**Crystals that contain selenium: volume per atom, band gap and formation energy**

For 11 crystals that contain selenium, the table reports the volume per atom, band gap and formation energy, computed at the PBE+D4 level in CP2K 2026.2. The mean atomic mass is determined by the formula and is therefore independent of the method used.

```
crystal         structure  volume per atom (Å³)  mean atomic mass (u)  band gap (eV)  formation energy (eV/atom)
Hg4TeSe3            P-43m                 31.20                 145.9            0.0                      −0.126
HgSe          zinc blende                 29.78                 139.8            0.0                      −0.157
Cu2AuAsSe3S            Cm                 21.82                  83.5            0.0                      −0.028
BiSe3              P4/mmm                 25.56                 111.5            0.0                       0.167
GaSbTeSe2             R3m                 25.32                  95.4            0.0                      −0.289
BiSb3TeSe2S3           Cm                 26.33                  95.6            0.2                      −0.279
As2Te2Se             R-3m                 25.83                  96.8            0.3                      −0.079
ZnCd3Te2Se2          Cmm2                 30.17                 102.0            0.5                      −0.465
Zn2CdSe2S           I-4m2                 23.55                  72.2            1.0                      −0.713
BaMgSe2              R-3m                 27.42                  79.9            1.7                      −1.560
Li4SeS               R-3m                 16.44                  23.1            3.3                      −1.327
```

In general, a larger volume per atom is accompanied by a higher mean atomic mass, with some exceptions. The tendency does not hold for BaMgSe2 and BiSe3. Although the volume per atom of BaMgSe2 is larger (27.42 Å³ compared with 25.56 Å³), its mean atomic mass, 79.9 u, is lower than that of BiSe3, 111.5 u. The mean volume per atom is 22.04 Å³ for the 4 crystals that contain sulfur and 27.90 Å³ for the rest of the table. With PBE+D4, calculated band gaps tend to be smaller than the measured values.